For each of 12 crystals of four elements, the table gives minimum direct gap and mean nearest-neighbour distance. The values come from calculations with SCAN, carried out in VASP.

```
crystal             minimum direct gap (eV)  mean nearest-neighbour distance (Å)
SrAlGeH (P3m1)                          1.5                               2.1165
LuYTa2O8 (P2)                           4.9                               1.9647
AlInAsP (R3m)                           1.7                               2.4301
CaTiPb2O6 (P4mm)                        2.0                               2.0749
InBPN (R3m)                             0.3                               1.8128
InB2PN2 (P3m1)                          0.6                               1.6667
KYSn2O6 (Fm-3m)                         2.4                               2.1768
BaNa2SiSe4 (I-42m)                      2.7                               2.5528
BaSrZr2O6 (Amm2)                        4.1                               2.2371
CaZr2PbO6 (P4/mmm)                      3.2                               2.2254
Sr2TaBiO6 (C2/m)                        2.8                               2.1261
Ag2PtI3Br (Amm2)                        0.8                               2.6753
```

The data give no consistent trend of minimum direct gap with mean nearest-neighbour distance. The minimum direct gap is largest for LuYTa2O8 (4.9 eV) and smallest for InBPN (0.3 eV). Among the 6 crystals that contain oxygen, the minimum direct gap averages 3.2 eV. The other crystals average 1.3 eV.